Listed below are 6 films with (110) faces with their ionisation energy, band gap and electron affinity, calculated in PySCF at the PBEsol+D3(BJ) level. Structural relaxation was done in advance, with PBEsol.

| crystal | crystal structure | film | ionisation energy (eV) | band gap (eV) | electron affinity (eV) |
|---|---|---|---|---|---|
| CdSe(110) | zinc blende | 8.6 Å | 5.709 | 1.4 | 4.4 |
| CsCl(110) | rock salt | 12.2 Å | 5.366 | 4.1 | 1.2 |
| InAgS2(110) | I-42d | 8.2 Å | 5.876 | 1.2 | 4.7 |
| AlP(110) | zinc blende | 7.7 Å | 5.998 | 1.3 | 4.7 |
| InP(110) | zinc blende | 8.3 Å | 5.249 | 1.3 | 4.0 |
| GeS2(110) | I-42d | 9.8 Å | 6.316 | 1.9 | 4.4 |

Crystals with a larger electron affinity tend to have a smaller band gap. The tendency does not hold for CdSe(110) compared with InP(110). Although the electron affinity of CdSe(110) is larger, at 4.4 eV against 4.0 eV, its band gap of 1.4 eV is larger than the 1.3 eV of InP(110).